We ran TM calculations in VASP on 6 crystals of two elements, and what you see in the table are the resulting maximum atomic spin moment, volume per atom and degree of spin polarisation near the Fermi level.

| crystal | structure | max. spin moment of an atom (μB) | volume per atom (Å³) | degree of spin polarisation (%) |
|---|---|---|---|---|
| FePd3 | Cu3Au type | 3.308 | 14.14 | 48.89 |
| CoCu | CsCl type | 1.534 | 10.91 | 61.47 |
| FeCo | CsCl type | 2.789 | 11.13 | 55.48 |
| AlFe3 | Fm-3m | 2.339 | 11.45 | 50.34 |
| CoNi | CsCl type | 1.799 | 10.70 | 77.57 |
| Fe2Si | P-3m1 | 2.578 | 10.45 | 84.05 |

The volume per atom spans from 10.45 Å³ for Fe2Si up to 14.14 Å³ for FePd3. So the order by degree of spin polarisation near the Fermi level and the order by volume per atom are exact opposites.